Volume per atom, density and minimum direct gap of crystals of space group Imm2

For 7 crystals of space group Imm2, the volume per atom, density and minimum direct gap were calculated with revPBE+D3. The calculations were done in SIESTA. The table shows the results. The mean atomic mass depends only on the chemical formula. It is therefore not a calculated property.

```
crystal      volume per atom (Å³)  density (g/cm³)  minimum direct gap (eV)  mean atomic mass (u)
AlB3N4                        9.6             2.51                    2.782                 14.43
Mg2Zn3Te4Se                  28.8             4.80                    1.776                 83.41
Cd3SeS2                      26.3             5.05                    1.137                 80.05
Zn3Be2Te4Se                  24.5             5.44                    1.923                 80.35
Zn3Cd2Te4Se                  29.4             5.71                    1.072                101.03
ZnCd2Hg2S5                   24.2             5.84                    0.808                 85.17
Zn3Hg2Te4Se                  29.3             6.72                    0.567                118.67
```

The columns for volume per atom and mean atomic mass show a trend. The mean atomic mass mostly increases as the volume per atom increases. Comparing Cd3SeS2 and ZnCd2Hg2S5 shows an exception. The volume per atom is larger for Cd3SeS2 (26.3 Å³) than for ZnCd2Hg2S5 (24.2 Å³). The mean atomic mass, however, is lower for Cd3SeS2 (80.05 u) than for ZnCd2Hg2S5 (85.17 u). The volume per atom ranges from 9.6 Å³ for AlB3N4 to 29.4 Å³ for Zn3Cd2Te4Se.